For 14 crystals that contain indium, the formation energy, elastic constant C13 and Poisson's ratio were calculated with MACE-MPA-0 using MACE, and the results are given below.

```json
[
  {"crystal": "AgInTe2 (R3m)", "formation energy (eV/atom)": -0.27, "C13 (GPa)": 23.3, "Poisson's ratio": 0.4019},
  {"crystal": "InAlSb2 (R3m)", "formation energy (eV/atom)": -0.13, "C13 (GPa)": 26.1, "Poisson's ratio": 0.3051},
  {"crystal": "Mg14InSb (P-6m2)", "formation energy (eV/atom)": -0.05, "C13 (GPa)": 28.1, "Poisson's ratio": 0.3276},
  {"crystal": "YInSeO (R3m)", "formation energy (eV/atom)": -1.90, "C13 (GPa)": 28.4, "Poisson's ratio": 0.2923},
  {"crystal": "In2SbP (P3m1)", "formation energy (eV/atom)": -0.13, "C13 (GPa)": 30.2, "Poisson's ratio": 0.3250},
  {"crystal": "GaInSe3 (P6_3/mmc)", "formation energy (eV/atom)": -0.41, "C13 (GPa)": 30.8, "Poisson's ratio": 0.4110},
  {"crystal": "In2AsP (R3m)", "formation energy (eV/atom)": -0.23, "C13 (GPa)": 37.3, "Poisson's ratio": 0.3240},
  {"crystal": "GaInSbN (R3m)", "formation energy (eV/atom)": 0.09, "C13 (GPa)": 39.7, "Poisson's ratio": 0.3339},
  {"crystal": "AlInSbN (P3m1)", "formation energy (eV/atom)": -0.07, "C13 (GPa)": 48.5, "Poisson's ratio": 0.3448},
  {"crystal": "InAgO (P4/mmm)", "formation energy (eV/atom)": -0.31, "C13 (GPa)": 67.6, "Poisson's ratio": 0.4607},
  {"crystal": "ZnInCdPt (P4mm)", "formation energy (eV/atom)": -0.17, "C13 (GPa)": 72.1, "Poisson's ratio": 0.3834},
  {"crystal": "InCoNi (P3m1)", "formation energy (eV/atom)": 0.36, "C13 (GPa)": 85.7, "Poisson's ratio": 0.3647},
  {"crystal": "Zn4AlInO7 (P6_3/mmc)", "formation energy (eV/atom)": -1.90, "C13 (GPa)": 100.2, "Poisson's ratio": 0.3439},
  {"crystal": "ScAlIn2N4 (I-4)", "formation energy (eV/atom)": -0.72, "C13 (GPa)": 102.9, "Poisson's ratio": 0.3170}
]
```

Averaged over the 3 crystals that contain oxygen, the formation energy is -1.37 eV/atom. For the other crystals the average is -0.16 eV/atom. From these values, no systematic dependence of the elastic constant C13 on the formation energy can be identified.